**Density and density of states near the Fermi level across crystals of four elements**

This table holds calculated values of density and density of states near the Fermi level for 12 crystals of four elements. The calculations used PBE and were run in Quantum ESPRESSO 7.5. Unlike the other columns, the mean atomic mass comes from the formula and not from the calculations. Volumes from PBE are usually slightly larger than measured ones, which makes the densities slightly too low. Some of these crystals exist only on paper, and calculations like these cannot show which of them can be made.

| crystal | density (g/cm³) | DOS within 0.2 eV of the Fermi level (states/eV per atom) | mean atomic mass (u) |
|---|---|---|---|
| CrAlW2N2 (P4mm) | 11.409 | 0.61 | 79.11 |
| HfNbCN (P4/mmm) | 10.705 | 0.37 | 74.35 |
| HfTiMoN3 (Imm2) | 9.552 | 0.40 | 60.72 |
| HgPbBiAs (R3m) | 7.799 | 0.49 | 172.92 |
| TiVMnCo (P4mm) | 7.051 | 0.86 | 53.17 |
| AlIn3Sb3As (Pmmm) | 6.373 | 0.51 | 101.46 |
| Na2ReMoO6 (R-3) | 6.025 | 0.28 | 42.41 |
| MnFeSb2O6 (Cm) | 5.506 | 0.33 | 45.03 |
| In2B2AsN3 (Pmm2) | 5.493 | 0.18 | 46.03 |
| Cs2AgPdF6 (Fm-3m) | 5.429 | 0.42 | 59.41 |
| AlInSbP (P3m1) | 4.381 | 0.08 | 73.63 |
| Ca2TiNbO6 (P4/mmm) | 4.239 | 0.20 | 31.69 |

- At the top of the density of states near the Fermi level range stands TiVMnCo with 0.86 states/eV per atom. At the bottom stands AlInSbP with 0.08 states/eV per atom.
- Crystals with a higher density of states near the Fermi level mostly have a higher density as well.
- An exception appears between AlIn3Sb3As (density of states near the Fermi level 0.51 states/eV per atom, density 6.373 g/cm³) and HfNbCN (density of states near the Fermi level 0.37 states/eV per atom, density 10.705 g/cm³). The density of states near the Fermi level is higher for AlIn3Sb3As, but its density is lower.
- Averaged over the 3 crystals that contain indium, the density of states near the Fermi level is 0.26 states/eV per atom. The remaining crystals average 0.44 states/eV per atom.